We calculated the net spin moment per atom, formation energy and volume per atom of 12 crystals of three elements. The method was PBE+U, and the program was VASP 6.6.1. The results fill the table below. No calculation went into the mean atomic mass. The formula determines it.

```
crystal    structure  net moment per atom (μB)  mean atomic mass (u)  formation energy (eV/atom)  volume per atom (Å³)
LiCrF4          C2/c                       0.0                  22.5                       −3.08                 12.93
Sc2Mn2O7       Fd-3m                       0.5                  28.3                       −2.81                 10.38
VMn5O8          C2/m                       0.4                  32.4                       −2.15                 12.09
CoNi2O4       spinel                       0.1                  34.3                       −1.21                 10.09
FeRh2O4     I4_1/amd                       0.6                  46.5                       −1.25                 11.65
In2Co2O5    P6_3/mmc                       0.0                  47.5                       −1.61                 13.38
Rb5Fe3O6       I-42d                       0.2                  49.3                       −1.57                 20.82
GdInCu5         Pnma                       1.1                  84.3                       −0.21                 16.02
EuCo3Sn2      P6/mmm                       1.0                  94.4                       −0.06                 18.24
Eu3Pd4Ge4      I-43m                       2.0                 106.6                       −0.67                 22.16
GdAuGe3         Cmmm                       0.0                 114.4                       −0.33                 21.71
EuIn4Pt4    P6_3/mmc                       0.8                 154.6                       −0.55                 21.42
```

At the top for formation energy stands EuCo3Sn2, with −0.06 eV/atom. At the bottom stands LiCrF4, with −3.08 eV/atom. The formation energy and the mean atomic mass tend to rise together. Where the formation energy is higher, the mean atomic mass is usually higher too. The tendency does not hold for EuCo3Sn2 and EuIn4Pt4. With −0.06 eV/atom against −0.55 eV/atom, EuCo3Sn2 has the higher formation energy, but with 94.4 u against 154.6 u, its mean atomic mass is lower.